# Summary of volume per atom, elastic constant C11, minimum optical phonon frequency and net spin moment per atom across crystals that contain manganese

This table holds volume per atom, elastic constant C11, minimum optical phonon frequency and net spin moment per atom of 10 crystals that contain manganese, each computed with PBE using the unnamed plane-wave code.

\begin{tabular}{lrrrrr}
\hline
crystal & structure & volume per atom (Å³) & C11 (GPa) & min. optical phonon at Γ (cm⁻¹) & net moment per atom (μB) \\
\hline
Ti2MnRu & P4/mmm & 14.0 & 351.7 & 162 & 0.11 \\
Ti2MnCo & P4/mmm & 13.1 & 328.0 & 145 & 0.04 \\
MnFe6Co & P4/mmm & 11.4 & 274.1 & 175 & 2.04 \\
Li2Mn3CdO8 & R-3m & 11.5 & 222.8 & 89 & 0.64 \\
LuMnCoSi2 & I-4m2 & 14.8 & 200.6 & 121 & 0.38 \\
Mn2Pd & P-3m1 & 14.8 & 185.9 & 82 & 2.49 \\
MnNi2Sn & Heusler & 13.9 & 153.7 & 130 & 1.02 \\
Mn3CdTe4 & P-3m1 & 24.7 & 73.5 & 41 & 1.61 \\
MnAg2Sn & Heusler & 18.8 & 69.9 & 95 & 1.05 \\
MnTe2 & Fd-3m & 27.1 & 39.8 & 64 & 0.99 \\
\hline
\end{tabular}

Crystals with a larger volume per atom mostly have a lower elastic constant C11. Not every pair follows this. For Ti2MnRu the volume per atom is 14.0 Å³, for Li2Mn3CdO8 it is 11.5 Å³, yet the elastic constant C11 of Ti2MnRu, at 351.7 GPa, is higher than the 222.8 GPa of Li2Mn3CdO8.